The table lists 21 crystals that contain niobium together with their mean nearest-neighbour distance, density, density of states near the Fermi level and formation energy, as calculated with PBE in VASP.

| crystal | mean nearest-neighbour distance (Å) | density (g/cm³) | DOS within 0.2 eV of the Fermi level (states/eV per atom) | formation energy (eV/atom) |
|---|---|---|---|---|
| SrLiNb2O6 (Cmmm) | 2.1283 | 4.938 | 0.19 | -2.70 |
| Nb2CS (Imm2) | 2.3437 | 7.045 | 0.22 | -0.69 |
| TaNbO4 (I-4m2) | 2.0198 | 7.764 | 0.25 | -2.57 |
| Ca2NbSbO6 (P4/mmm) | 2.1926 | 4.596 | 0.28 | -2.25 |
| ZrNbSnO6 (P3m1) | 2.1430 | 6.443 | 0.30 | -2.40 |
| HfNb4N5 (I4/m) | 2.1843 | 9.328 | 0.32 | -1.21 |
| TaNbSi2 (Amm2) | 2.6627 | 8.522 | 0.39 | -0.32 |
| TiNb4C2N3 (R-3m) | 2.1990 | 7.480 | 0.40 | -0.93 |
| TaNbMoP3 (P3m1) | 2.5044 | 8.277 | 0.41 | -0.87 |
| Nb3Ga2 (P4/mbm) | 2.5869 | 8.200 | 0.41 | -0.36 |
| Ti4NbN5 (Immm) | 2.1256 | 5.975 | 0.46 | -1.59 |
| TiNbGe2 (Cmmm) | 2.6256 | 7.126 | 0.56 | -0.34 |
| Nb2VCN2 (P-3m1) | 2.1513 | 7.421 | 0.64 | -0.85 |
| NbReSi (P-62m) | 2.5436 | 11.306 | 0.70 | -0.51 |
| Nb3Rh (Pm-3n) | 2.6561 | 9.225 | 0.76 | -0.29 |
| NbAl4Mo (F222) | 2.6961 | 5.090 | 0.83 | -0.17 |
| NbAlAgRu (F-43m) | 2.7501 | 8.526 | 1.02 | -0.10 |
| NbCo6W (P-6m2) | 2.4855 | 11.146 | 1.03 | -0.12 |
| ZrNbF6 (Fm-3m) | 2.0849 | 3.390 | 1.08 | -2.98 |
| TiNbMo2 (C2/m) | 2.7241 | 8.430 | 1.13 | -0.07 |
| YNb (R-3m) | 3.2060 | 6.457 | 1.32 | 0.49 |

Of the crystals in the table, YNb has the largest mean nearest-neighbour distance, at 3.2060 Å, and TaNbO4 the smallest, at 2.0198 Å. On the whole, the mean nearest-neighbour distance follows the formation energy upward, although some crystals may not fit the trend.

A case that breaks the pattern is NbCo6W next to TiNbGe2. Its formation energy is higher, -0.12 eV/atom compared with -0.34 eV/atom, and still its mean nearest-neighbour distance is smaller, 2.4855 Å compared with 2.6256 Å. Likewise, Nb2CS has a higher formation energy than TaNbMoP3 (-0.69 eV/atom and -0.87 eV/atom), while its mean nearest-neighbour distance is smaller, with 2.3437 Å for Nb2CS and 2.5044 Å for TaNbMoP3.